All values below are calculated results, not measurements: gap between filled and empty levels and distance to the site's neighbours of 8 hydrogen-doped crystals, obtained with HSE06 using the unnamed code.

<table>
<tr><th>crystal</th><th>crystal structure</th><th>defect</th><th>gap between filled and empty levels (eV)</th><th>mean distance to neighbours (Å)</th></tr>
<tr><td>BaZrO3</td><td>cubic perovskite</td><td>H-doped, cell of 40 atoms</td><td>0.000</td><td>2.18</td></tr>
<tr><td>Ge</td><td>P6_3/mmc</td><td>H-doped, cell of 48 atoms</td><td>0.000</td><td>2.45</td></tr>
<tr><td>BaTiO3</td><td>R3m</td><td>H-doped, cell of 35 atoms</td><td>0.000</td><td>2.18</td></tr>
<tr><td>CaSiO3</td><td>cubic perovskite</td><td>H-doped, cell of 40 atoms</td><td>1.175</td><td>1.84</td></tr>
<tr><td>Y2O3</td><td>Ia-3</td><td>H-doped, cell of 40 atoms</td><td>1.403</td><td>2.36</td></tr>
<tr><td>MgAl2O4</td><td>Cmcm</td><td>H-doped, cell of 70 atoms</td><td>2.060</td><td>2.01</td></tr>
<tr><td>GeO2</td><td>P4_12_12</td><td>H-doped, cell of 24 atoms</td><td>2.245</td><td>2.07</td></tr>
<tr><td>SiO2</td><td>Ibam</td><td>H-doped, cell of 54 atoms</td><td>2.804</td><td>1.82</td></tr>
</table>

As gap between filled and empty levels goes up, distance to the site's neighbours mostly goes down: entries with a larger gap between filled and empty levels usually show a smaller distance to the site's neighbours. The tendency breaks for H-doped GeO2 and H-doped CaSiO3. Although the gap between filled and empty levels of H-doped GeO2 (2.245 eV) is larger than that of H-doped CaSiO3 (1.175 eV), the distance to the site's neighbours of H-doped GeO2 (2.07 Å) is larger than that of H-doped CaSiO3 (1.84 Å).